Below are density and volume per atom of 18 crystals of three elements, calculated with MACE-MPA-0 using MACE 0.3.16.

| crystal | structure | density (g/cm³) | volume per atom (Å³) |
|---|---|---|---|
| ScAlO3 | P4/mbm | 4.2 | 9.6 |
| TaWN2 | Amm2 | 15.8 | 10.3 |
| TaWC2 | Pmm2 | 14.9 | 10.8 |
| FeCo2Ni2 | I4/mmm | 8.7 | 11.1 |
| Zn3CdO4 | Pm-3m | 6.9 | 11.2 |
| ZrMoN2 | P4/mmm | 7.9 | 11.3 |
| Si5SnC6 | Cm | 4.0 | 11.5 |
| HfCrN | Cmmm | 11.0 | 12.3 |
| GaB3P4 | P-43m | 3.5 | 13.5 |
| NiHgF3 | cubic perovskite | 7.8 | 13.5 |
| PdPt3Si4 | Amm2 | 11.6 | 14.4 |
| Ta2WGe6 | C222 | 11.4 | 15.9 |
| HfTaSi2 | Pmmm | 10.4 | 16.6 |
| NbSeO | Cmmm | 6.2 | 16.9 |
| YAuO2 | P6_3/mmc | 7.7 | 17.1 |
| ScMnAu4 | C2/m | 13.6 | 18.1 |
| Hf2AlGa | Cmmm | 10.2 | 18.5 |
| CsSrBr3 | Pnma | 3.7 | 41.7 |

Of all entries, CsSrBr3 has the largest volume per atom (41.7 Å³) and ScAlO3 the smallest (9.6 Å³). No clear trend links density to volume per atom in this set. Density equals mean atomic mass over volume per atom. In units of u and Å³, the factor 1.6605 converts the ratio to g/cm³.